Calculations with PET-OMat-S in UPET supplied the maximum zone-centre phonon frequency without LO shift and estimated Vickers hardness for the 10 crystals of four elements listed here. The mean atomic mass is included for reference. It depends only on the formula and not on any calculation.

| crystal | structure | max. phonon at Γ, no LO shift (cm⁻¹) | estimated Vickers hardness (GPa) | mean atomic mass (u) |
|---|---|---|---|---|
| Al2InB5N8 | I-4m2 | 1011.4 | 19.7 | 20.9 |
| Al4SbAs2P | Pm | 391.4 | 5.4 | 51.3 |
| Al5GaSb3As3 | P3m1 | 358.3 | 4.8 | 66.2 |
| AlGaInAs3 | P6_3mc | 349.9 | 4.9 | 72.7 |
| GaIn2SbP2 | Imm2 | 328.7 | 4.6 | 80.5 |
| In4SbAsP2 | Cm | 288.4 | 3.8 | 89.7 |
| AlGaIn2Sb4 | Pm | 284.7 | 3.3 | 101.7 |
| Ga6InSb4As3 | R3m | 241.8 | 4.0 | 88.9 |
| Ga2InSbAs2 | Imm2 | 240.2 | 4.2 | 87.6 |
| Ga4InSb2As3 | Imm2 | 239.6 | 4.4 | 86.2 |

Among these crystals, Al2InB5N8 has the highest estimated Vickers hardness, at 19.7 GPa, and AlGaIn2Sb4 the lowest, at 3.3 GPa. The table points to an inverse tendency: the estimated Vickers hardness mostly declines as the mean atomic mass grows.

One departure from the rule concerns AlGaInAs3 and Al5GaSb3As3. Although AlGaInAs3 has the higher mean atomic mass (72.7 u, compared with 66.2 u), its estimated Vickers hardness of 4.9 GPa is higher than the 4.8 GPa of Al5GaSb3As3. Separating out the 7 crystals that contain gallium gives an average estimated Vickers hardness of 4.3 GPa for this group and 9.6 GPa for all others.

Calculations of this kind cannot show whether all of these crystals can actually be made, and some of them exist only on paper.